Crystals that contain yttrium: minimum direct gaps

The table below gives the minimum direct gaps of 11 crystals that contain yttrium, calculated with mBJ in VASP. Before these calculations, the crystal structures were relaxed with r2SCAN. The mean atomic mass requires no calculation, being determined by the formula.

```
crystal           structure  mean atomic mass (u)  minimum direct gap (eV)
Y6ScGaN8               P2/m                    48                     1.29
Y2Mg3Sb4              P-43m                    82                     1.72
Y3In4N7                C2/m                    59                     2.31
Y3GeN3O2               Fmm2                    46                     3.33
YScO3      cubic perovskite                    36                     3.39
LaYMgO4                I4mm                    45                     4.23
YScTaNbO8                P2                    45                     4.64
Y4SiO8                 C2/m                    39                     5.23
Y2AlGaO6                 R3                    37                     5.64
Y2Si2O7               Fd-3m                    31                     6.44
Y2Si2O7                C2/m                    31                     6.93
```

At 6.93 eV, the minimum direct gap of Y2Si2O7 (C2/m) is the largest in the table. The minimum direct gap of Y6ScGaN8, at 1.29 eV, is the smallest. The minimum direct gaps and mean atomic masses broadly run in opposite directions: crystals with a larger minimum direct gap mostly show a lower mean atomic mass.

One departure from the tendency involves YScTaNbO8 and YScO3. Although YScTaNbO8 has the larger minimum direct gap of the two, at 4.64 eV against 3.39 eV, its mean atomic mass of 45 u is higher than the 36 u of YScO3. The mean minimum direct gap is 4.98 eV for the 8 crystals that contain oxygen and 1.77 eV for the remainder.